Table of maximum gap near the Fermi level and distance to the site's neighbours for point defects in crystals that contain gallium

The table lists 15 point defects in crystals that contain gallium with their maximum gap near the Fermi level and distance to the site's neighbours. All values were calculated with PBEsol in the unnamed plane-wave code.

| crystal | crystal structure | defect | max. gap near the Fermi level (eV) | mean distance to neighbours (Å) |
|---|---|---|---|---|
| GaInP2 | Cm | Se-doped, cell of 36 atoms | 0.25 | 2.550 |
| Ga2AsP | P-4m2 | 12.5% Hg | 0.34 | 2.506 |
| Ga4In2As3P3 | P1 | Si-doped, cell of 36 atoms | 0.41 | 2.363 |
| AlGaP2Se8 | C2 | 6.25% Cl | 0.45 | 2.549 |
| Al2Ga4P5N | C2 | 8.33% Ge | 0.46 | 2.279 |
| AlGa2In3Se3S3 | – | Bi-doped, sheet, cell of 36 atoms | 0.53 | 2.882 |
| GaAgO2 | R-3m | 7.69% Hg | 0.54 | 2.185 |
| Al2GaIn3N6 | Cm | S-doped, cell of 48 atoms | 0.58 | 2.367 |
| Al7GaAs8 | P-4m2 | Pb-doped, cell of 32 atoms | 0.77 | 2.751 |
| AlGa4InAs2P4 | Cm | Se-doped, cell of 36 atoms | 1.05 | 2.558 |
| GaP | zinc blende | Cl-doped, cell of 32 atoms | 1.09 | 2.637 |
| Ga3Te2Se | – | Bi-doped, sheet, cell of 36 atoms | 1.27 | 2.760 |
| Sc2AlGaO6 | Cm | N-doped, cell of 40 atoms | 2.08 | 2.054 |
| GaS | – | Si-doped, sheet, cell of 36 atoms | 2.28 | 2.248 |
| NbGaO4 | C2/m | 16.7% Zn | 3.27 | 2.046 |

The maximum gap near the Fermi level is largest for NbGaO4 with 16.7% Zn (3.27 eV) and smallest for Se-doped GaInP2 (0.25 eV). No clear pattern connects the maximum gap near the Fermi level with the distance to the site's neighbours in this table. Of the crystals here, 3 contain oxygen. For them the mean maximum gap near the Fermi level is 1.96 eV, against 0.79 eV for the others.